The table covers 16 point defects in crystals that contain iron. For each one it lists the maximum shift of a host atom and outward shift of the neighbours, as calculated in LAMMPS 22 Jul 2025 with MEAM.

| crystal | crystal structure | defect | max. shift of a host atom (Å) | mean outward shift of neighbours (Å) |
|---|---|---|---|---|
| Fe6Co5Ni | Pmmm | Co vacancy (site 2 of 3), cell of 23 atoms | 0.144 | −0.14 |
| Fe3Co2Ni | P4/mmm | Fe vacancy (next to 8 Co and 6 Fe), cell of 23 atoms | 0.108 | −0.05 |
| FeCo | CsCl type | Co vacancy, cell of 31 atoms | 0.052 | −0.05 |
| FePd | NiAs type | Pd vacancy, cell of 35 atoms | 0.041 | −0.03 |
| FePt3 | P4/mmm | Pt vacancy (site 2 of 2), cell of 31 atoms | 0.032 | −0.02 |
| MnFe2Ni5 | C222 | Fe vacancy, cell of 31 atoms | 0.085 | −0.02 |
| FePt | R-3m | Pt vacancy, cell of 31 atoms | 0.037 | −0.02 |
| Fe2Ni3 | R-3m | Fe vacancy, cell of 34 atoms | 0.025 | −0.02 |
| MnFeCo3Ni3 | R-3m | Co-on-Fe antisite, cell of 32 atoms | 0.014 | −0.01 |
| FeCoNi | P3m1 | Fe vacancy, +1.5% biaxial strain in the (0001) plane, cell of 26 atoms | 0.027 | −0.01 |
| Fe3Pt | Cu3Au type | Pt vacancy, cell of 31 atoms | 0.004 | 0.00 |
| AlFe3 | Cu3Au type | Fe-on-Al antisite, cell of 32 atoms | 0.001 | 0.00 |
| FePd3 | Cu3Au type | Pd-on-Fe antisite, cell of 32 atoms | 0.006 | 0.00 |
| FeCo2Ni | P3m1 | Ni vacancy, cell of 35 atoms | 0.022 | 0.00 |
| Fe4Co | I4/m | Fe-on-Co antisite, cell of 25 atoms | 0.010 | 0.01 |
| AlFe | CsCl type | Al-on-Fe antisite, cell of 32 atoms | 0.058 | 0.06 |

The maximum shift of a host atom runs from 0.001 Å for the Fe-on-Al antisite in AlFe3 up to 0.144 Å for the Co vacancy in Fe6Co5Ni. As a rule, the crystals with a larger maximum shift of a host atom have a smaller outward shift of the neighbours, though the rule is not strict. The tendency does not hold everywhere. Take the Al-on-Fe antisite in AlFe and the Co-on-Fe antisite in MnFeCo3Ni3: the Al-on-Fe antisite in AlFe has the larger maximum shift of a host atom, 0.058 Å against 0.014 Å, but its outward shift of the neighbours of 0.06 Å is larger than the −0.01 Å of the Co-on-Fe antisite in MnFeCo3Ni3.